**Calculated electron affinity, band gap and ionisation energy of films that contain aluminium**

This report covers 11 films that contain aluminium. For each of them I calculated the electron affinity, band gap and ionisation energy with r2SCAN+D3(BJ) in VASP 6.6.1, and the table gives the values. All structures were relaxed beforehand with PBEsol, and I kept them fixed for the calculations reported here.

```
crystal          crystal structure                     film  electron affinity (eV)  band gap (eV)  ionisation energy (eV)
Al2O3(0001)                      –   9 Å, Al at the surface                   1.348            5.7                     7.0
Al3As2P(11-20)                P3m1                    4.0 Å                   3.684            2.3                     6.0
AlP(110)               zinc blende                   15.5 Å                   4.479            1.5                     6.0
AlAs(11-20)               wurtzite                    4.0 Å                   3.642            2.3                     6.0
AlN(10-10)                wurtzite                    8.1 Å                   2.830            3.0                     5.9
Al6As5P(010)                    Cm                   18.0 Å                   4.413            1.3                     5.7
Al2SbP(11-20)                 P3m1                    8.2 Å                   3.841            1.5                     5.3
Al3GaSb4(11-20)                R3m                   10.9 Å                   4.271            0.7                     5.0
Al4C3(11-20)                  R-3m                    6.7 Å                   3.193            1.7                     4.9
Al2InSbAs2(010)               Imm2                    8.5 Å                   4.103            0.8                     4.9
Al2BAs3(010)                     –  11 Å, As at the surface                   4.039            0.8                     4.8
```

Of the crystals in the table, Al2O3(0001) has the largest band gap (5.7 eV) and Al3GaSb4(11-20) the smallest band gap (0.7 eV). Broadly, a crystal with a larger electron affinity has a smaller band gap in these results. The trend does not hold for AlP(110) and Al2InSbAs2(010). Although the electron affinity of AlP(110) is larger (4.479 eV compared with 4.103 eV), its band gap of 1.5 eV is larger than the 0.8 eV of Al2InSbAs2(010). Averaged over the 3 crystals that contain antimony, the band gap is 1.0 eV. For the rest it is 2.3 eV.